Crystals of space group R3m that contain selenium: mean nearest-neighbour distance and Debye temperature

The mean nearest-neighbour distance and Debye temperature of 15 crystals of space group R3m that contain selenium were computed at the MACE-MPA-0 level with MACE. The table below collects the results.

```
crystal	mean nearest-neighbour distance (Å)	elastic Debye temperature (K)
ZnAlSeN	2.097	377.1
Mg5SeS4	2.483	331.2
Mg2Zn3Se4S	2.474	267.3
MgZnSe2	2.520	257.2
Mg4TeSe3	2.622	244.4
CuGeAsSe	2.398	235.3
Mg2Zn2TeSe3	2.567	233.0
Mg2TeSe	2.660	219.6
Mg2Zn2Te3Se	2.673	208.2
Zn3Hg2Se4S	2.491	200.2
Mn2TeSe	2.616	192.2
Ge2TeSe	2.767	167.6
Cd4Te2SeS	2.714	165.2
GdTlTeSe	3.106	163.3
Cd2TeSe	2.746	161.2
```

At 3.106 Å, GdTlTeSe showed the largest mean nearest-neighbour distance of the table. ZnAlSeN showed the smallest mean nearest-neighbour distance, at 2.097 Å. Crystals with a higher Debye temperature mostly had a smaller mean nearest-neighbour distance. Mg4TeSe3 and Zn3Hg2Se4S did not follow this tendency. Mg4TeSe3 had the higher Debye temperature of the two (244.4 K against 200.2 K), but its mean nearest-neighbour distance of 2.622 Å was larger than the 2.491 Å of Zn3Hg2Se4S.